The table lists the density of states near the Fermi level and surface energy of 10 films with (110) faces, calculated with PBE in Quantum ESPRESSO.

| crystal | crystal structure | film | DOS within 0.2 eV of the Fermi level (states/eV per atom) | surface energy (J/m²) |
|---|---|---|---|---|
| TiN(110) | rock salt | 9.0 Å | 0.4 | 2.602 |
| Mo6C5(110) | C2/m | 4.4 Å | 0.8 | 2.173 |
| WMoSi3Ge(110) | P4mm | 4.6 Å | 0.7 | 2.009 |
| Ti2Pd(110) | I4/mmm | 11.0 Å | 1.3 | 1.943 |
| HfCoSi(110) | half-Heusler | 10.2 Å | 0.9 | 1.689 |
| TiAl(110) | P4/mmm | 8.0 Å | 1.1 | 1.666 |
| YAlSi(110) | Cmcm | 14.9 Å | 0.5 | 1.401 |
| CoRuSi2(110) | P4/mmm | 4.1 Å | 0.8 | 1.380 |
| SrAg2(110) | Imma | 8.2 Å | 0.5 | 0.689 |
| Nb2SiC(110) | P4/mmm | 4.8 Å | 0.5 | 0.419 |

The surface energy and the density of states near the Fermi level did not show any consistent trend with respect to each other in this set. Grouping the crystals showed that the 3 that contain titanium had an average density of states near the Fermi level of 0.9 states/eV per atom, while the remaining ones had an average of 0.7 states/eV per atom.